Density of states near the Fermi level and Fermi velocity across crystals of two elements

Density of states near the Fermi level and Fermi velocity, calculated with SCAN in GPAW 26.7.0, for 7 crystals of two elements. Values are below. Relaxation was done separately, with r2SCAN+D3(BJ). Mean atomic mass is not a calculated result. It follows from the formula.

| crystal | DOS within 0.2 eV of the Fermi level (states/eV per atom) | mean atomic mass (u) | mean Fermi velocity (×10⁵ m/s) |
|---|---|---|---|
| TiSe2 (CdI2 type) | 0.23 | 69 | 3.228 |
| TaS2 (CdI2 type) | 0.51 | 82 | 5.296 |
| TaO2 (CdI2 type) | 0.70 | 71 | 3.119 |
| GaTe (zinc blende) | 0.86 | 99 | 4.327 |
| GaTe (NiAs type) | 0.25 | 99 | 10.082 |
| BiI (rock salt) | 0.80 | 168 | 11.115 |
| ZrTe2 (CdI2 type) | 0.23 | 115 | 3.973 |

- Trend: higher Fermi velocity, higher mean atomic mass. It holds for most rows, not all.
- TaS2 and ZrTe2 go against this. Fermi velocity: 5.296 ×10⁵ m/s for TaS2, 3.973 ×10⁵ m/s for ZrTe2. Mean atomic mass: 82 u for TaS2, 115 u for ZrTe2. So TaS2 has the higher Fermi velocity but the lower mean atomic mass.
- For Fermi velocity, BiI is at the top with 11.115 ×10⁵ m/s and TaO2 at the bottom with 3.119 ×10⁵ m/s.
- The 4 crystals that belong to the CdI2 type average 3.904 ×10⁵ m/s in Fermi velocity. The others average 8.508 ×10⁵ m/s.